**Surface energy, mean nearest-neighbour distance, minimum direct gap and electron affinity for a set of films with (110) faces**

We calculated the surface energy, mean nearest-neighbour distance, minimum direct gap and electron affinity for 16 films with (110) faces and collected the results in the table below. The method was PBEsol, and the program was VASP 6.6.1.

| crystal | crystal structure | film | surface energy (J/m²) | mean nearest-neighbour distance (Å) | minimum direct gap (eV) | electron affinity (eV) |
|---|---|---|---|---|---|---|
| CsI(110) | rock salt | 5.4 Å | 0.1 | 3.647 | 3.88 | 1.5 |
| Cs2PtF6(110) | Fm-3m | 12.7 Å | 0.1 | 2.201 | 2.44 | 4.0 |
| HgS(110) | zinc blende | 8.4 Å | 0.2 | 2.480 | 0.71 | 4.8 |
| CdSe(110) | zinc blende | 4.3 Å | 0.3 | 2.564 | 1.89 | 3.8 |
| AlAgSe2(110) | I-42d | 4.2 Å | 0.3 | 2.398 | 2.86 | 3.6 |
| InCuSe2(110) | I-42d | 6.1 Å | 0.4 | 2.402 | 0.95 | 4.5 |
| AlSb(110) | zinc blende | 13.1 Å | 0.6 | 2.661 | 1.15 | 4.3 |
| Ta2O5(110) | Cmmm | 7.3 Å | 0.7 | 1.888 | 3.44 | 4.0 |
| InP(110) | zinc blende | 18.7 Å | 0.7 | 2.532 | 0.92 | 4.2 |
| HfTiO4(110) | I4_1md | 4.7 Å | 1.0 | 1.854 | 3.85 | 4.0 |
| LuPO4(110) | I4_1/amd | 9.6 Å | 1.0 | 1.663 | 4.70 | 2.9 |
| AlP(110) | zinc blende | 5.8 Å | 1.1 | 2.342 | 0.52 | 5.3 |
| SnO2(110) | rutile | 13.5 Å | 1.1 | 2.033 | 0.88 | 6.7 |
| ZrSiO4(110) | I4_1/amd | 9.4 Å | 1.3 | 1.721 | 4.41 | 3.6 |
| NbBO4(110) | I4_1/amd | 4.4 Å | 1.5 | 1.581 | 2.56 | 5.4 |
| ZrO2(110) | I4_1/amd | 4.2 Å | 1.8 | 1.969 | 2.74 | 2.6 |

When we sorted the crystals by minimum direct gap, the electron affinity mostly went the other way: where the minimum direct gap was larger, the electron affinity was usually smaller. Not all crystals followed this. Compared with InP(110), NbBO4(110) had a larger minimum direct gap, 2.56 eV against 0.92 eV, and still a larger electron affinity, 5.4 eV against 4.2 eV.